We calculated the net spin moment per atom outside the frozen 4f shells, band gap on the k-point mesh and formation energy of 9 crystals that contain oxygen with PBE+U, using VASP. The values are collected below. A gap below 0.1 eV counts as zero.

```
crystal	structure	net moment per atom, without frozen 4f (μB)	gap on the k-point mesh (eV)	formation energy (eV/atom)
Eu2TmTaO6	Fm-3m	1.40	2.2	-3.56
SmDyV2O6	Pmc2_1	0.00	1.9	-3.28
Er2CoO4	Cmce	0.00	2.1	-3.10
La3SmFe4O12	Pm	0.00	2.8	-2.86
SrNd3Ni2O8	Amm2	0.21	0.6	-2.83
Ca3HoMn4O12	Pm	0.65	0.0	-2.66
Sr2NdMn3O9	C2/c	0.67	0.0	-2.66
Ca2TmMn4O8	Amm2	0.02	0.0	-2.48
PrMn4Fe3O12	Im-3	1.25	0.0	-2.01
```

The 4 crystals that contain manganese have a mean band gap on the k-point mesh of 0.0 eV, the others one of 1.9 eV. The band gap on the k-point mesh and the formation energy tend to move in opposite directions: where the band gap on the k-point mesh is larger, the formation energy is usually lower. Compare La3SmFe4O12 and SmDyV2O6: the band gap on the k-point mesh of La3SmFe4O12 is larger (2.8 eV against 1.9 eV), while its formation energy of -2.86 eV/atom is higher than the -3.28 eV/atom of SmDyV2O6.

Some of these crystals exist only on paper, and calculations of this kind cannot tell whether they can be made.